Here are 7 barium vacancies with their outward shift of the neighbours, defect formation energy and maximum shift of a host atom. The values were calculated with SevenNet-0, using SevenNet.

| crystal | crystal structure | defect | mean outward shift of neighbours (Å) | defect formation energy (eV) | max. shift of a host atom (Å) |
|---|---|---|---|---|---|
| BaFe2As2 | I4/mmm | Ba vacancy, cell of 24 atoms | -0.01 | 2.59 | 0.1 |
| Ba3HfPb2O9 | P4/mmm | Ba vacancy (site 1 of 2), cell of 29 atoms | 0.11 | 8.18 | 0.2 |
| Ba3HfTi2O9 | Cm | Ba vacancy (site 1 of 3), cell of 29 atoms | 0.03 | 8.11 | 0.3 |
| Ba3CaH8 | Pm-3m | Ba vacancy, cell of 47 atoms | 0.29 | 4.22 | 0.3 |
| BaF2 | fluorite | Ba vacancy, cell of 23 atoms | 0.33 | 0.72 | 0.3 |
| Ba2CuO2F | R-3m | Ba vacancy, cell of 41 atoms | 0.35 | 4.80 | 0.4 |
| Ba2NaCu2AgO4 | P-1 | Ba vacancy, cell of 29 atoms | 0.32 | 4.25 | 1.2 |

On the whole, the maximum shift of a host atom goes up with the outward shift of the neighbours: where the outward shift of the neighbours is larger, the maximum shift of a host atom is mostly larger too. An example that does not fit is the Ba vacancy in Ba3HfPb2O9, whose outward shift of the neighbours of 0.11 Å is larger than the 0.03 Å of the Ba vacancy in Ba3HfTi2O9, while its maximum shift of a host atom, at 0.2 Å, is smaller than the 0.3 Å of the Ba vacancy in Ba3HfTi2O9. The outward shift of the neighbours is largest for the Ba vacancy in Ba2CuO2F (0.35 Å) and smallest for the Ba vacancy in BaFe2As2 (-0.01 Å).

Each defect is neutral, and its energy is counted relative to the pure elements for any atoms added or removed.